### Crystals that contain hafnium and their band gaps

The calculations cover 8 crystals that contain hafnium. They were run with PBE in GPAW 26.7.0 with local orbitals. The table collects the resulting band gaps. Mean atomic mass needs no calculation of the crystal. The formula fixes it. Measured band gaps are usually larger than those from PBE.

| crystal | structure | band gap (eV) | mean atomic mass (u) |
|---|---|---|---|
| Hf3NbO8 | Amm2 | 0.0 | 63.0 |
| HfTiN2 | P-3m1 | 0.0 | 63.6 |
| HfTiO4 | C2/m | 2.6 | 48.4 |
| HfIrRu2O8 | Pmmm | 0.0 | 58.4 |
| HfSn3S8 | R-3m | 0.7 | 65.9 |
| HfWN2 | P-6m2 | 0.0 | 97.6 |
| HfSn3F10 | Pmmm | 2.2 | 51.8 |
| HfSiO4 | P2 | 4.8 | 45.1 |

Look at the mean atomic mass and the band gap side by side. Where the mean atomic mass is higher, the band gap is mostly smaller. One exception is HfSn3S8 against HfIrRu2O8. HfSn3S8 has the higher mean atomic mass (65.9 u against 58.4 u). Yet its band gap is larger: 0.7 eV against 0.0 eV.